# Density and volume per atom of crystals that contain sulfur

Here we have 12 crystals that contain sulfur, and the table gives their density and volume per atom as we calculate them with PET-OMat-S in UPET.

```
crystal,structure,density (g/cm³),volume per atom (Å³)
GaIn2Te2S2,Pm,4.8,30.3
Hg6TeS5,P3m1,7.2,28.5
ZnCd2HgSe2S2,Pm,5.6,26.6
Zn2Cd2TeS3,P3m1,4.8,25.3
Al2Se2S,Imm2,3.2,25.2
Ge2BiSb3S8,C222,4.9,23.8
Cu3AsSe3S,R3m,5.2,21.2
Cu2ZnSnS4,Pmn2_1,4.5,20.3
NiCuSe2S2,P2/m,5.4,17.6
HfSO,P2_13,8.2,15.4
Zn3SiGe2C3S3,P31c,4.6,15.1
Al3Fe3S4O4,R3m,3.7,14.0
```

Of all these crystals, Al3Fe3S4O4 shows the smallest volume per atom at 14.0 Å³, while GaIn2Te2S2 reaches 30.3 Å³, the largest volume per atom here. Sorting by density doesn't sort the crystals by volume per atom in any clear way. The density follows from two numbers: the mean atomic mass and the volume per atom. Dividing the first, in u, by the second, in Å³, and multiplying by 1.6605 gives g/cm³.